For 10 sulfur vacancies, the outward shift of the neighbours, gap between filled and empty levels and maximum shift of a host atom were calculated with PBE+D3(BJ) in VASP 6.6.1 and collected in the table below.

```
crystal   crystal structure                                                                                         defect  mean outward shift of neighbours (Å)  gap between filled and empty levels (eV)  max. shift of a host atom (Å)
W2TeS3                 P3m1                                                      S vacancy (site 2 of 3), cell of 23 atoms                                 -0.07                                     0.457                           0.09
WMoS4                 P-6m2             S vacancy (next to 3 Mo), −3% biaxial strain in the (0001) plane, cell of 23 atoms                                 -0.03                                     0.397                           0.04
W2SeS3                P-6m2                                                      S vacancy (site 3 of 3), cell of 35 atoms                                 -0.03                                     0.017                           0.03
WSeS                  P-3m1                                                      S vacancy (site 1 of 2), cell of 35 atoms                                 -0.03                                     0.291                           0.04
Mo4SeS7                  Pm                                                      S vacancy (site 5 of 7), cell of 23 atoms                                 -0.03                                     0.188                           0.04
HfSnSeS3               P3m1                                                      S vacancy (site 1 of 3), cell of 23 atoms                                  0.01                                     0.544                           0.67
MoTeS                  P3m1                                                      S vacancy (site 1 of 4), cell of 35 atoms                                  0.04                                     0.000                           0.13
PtSnS4                 P2/m  S vacancy (next to 2 Pt and 1 Sn), −2.25% biaxial strain in the (001) plane, cell of 23 atoms                                  0.05                                     0.312                           0.22
Hf2TiS6                C2/m                                            S vacancy (next to 2 Hf and 1 Ti), cell of 26 atoms                                  0.29                                     0.000                           0.30
HfS2              CdI2 type                            S vacancy, +3% biaxial strain in the (0001) plane, cell of 26 atoms                                  0.34                                     0.000                           0.34
```

The outward shift of the neighbours ranged from -0.07 Å for the S vacancy in W2TeS3 to 0.34 Å for the S vacancy in HfS2. The table showed a tendency for crystals of larger outward shift of the neighbours to have a larger maximum shift of a host atom.

An exception was the S vacancy in W2SeS3: its outward shift of the neighbours of -0.03 Å was larger than the -0.07 Å of the S vacancy in W2TeS3, yet its maximum shift of a host atom, 0.03 Å, was smaller than that of the S vacancy in W2TeS3, 0.09 Å. The 3 crystals that contain hafnium had a mean outward shift of the neighbours of 0.21 Å, the others a mean of -0.01 Å.